## Table of maximum atomic spin moments for crystals that contain hafnium

We calculate the maximum atomic spin moments of 10 crystals that contain hafnium with r2SCAN, using VASP 6.6.1, and collect the results in the table below. The column with the mean atomic mass follows from the formula and does not depend on the calculations.

\begin{tabular}{lrrr}
\hline
crystal & structure & max. spin moment of an atom (μB) & mean atomic mass (u) \\
\hline
HfCoF6 & Fm-3m & 2.773 & 43.93 \\
HfCrCN & Cm & 2.611 & 64.13 \\
HfMnSi & Cmcm & 2.561 & 87.17 \\
HfCoCu2Se4 & I-42m & 2.369 & 85.05 \\
Hf3V2N5 & Immm & 2.057 & 70.74 \\
Hf2NbVO8 & I-4 & 1.838 & 52.40 \\
HfCo2 & cubic Laves & 1.287 & 98.79 \\
HfTi2VO8 & P-4m2 & 1.039 & 37.76 \\
HfVO4 & Cmmm & 1.021 & 48.90 \\
HfTi2TaO8 & Pm & 0.465 & 48.60 \\
\hline
\end{tabular}

The mean atomic mass goes up and down with no clear dependence on the maximum atomic spin moment. Of all entries, HfCoF6 shows the largest maximum atomic spin moment (2.773 μB) and HfTi2TaO8 the smallest (0.465 μB). The mean maximum atomic spin moment is 1.091 μB for the 4 crystals that contain oxygen and 2.276 μB for the rest.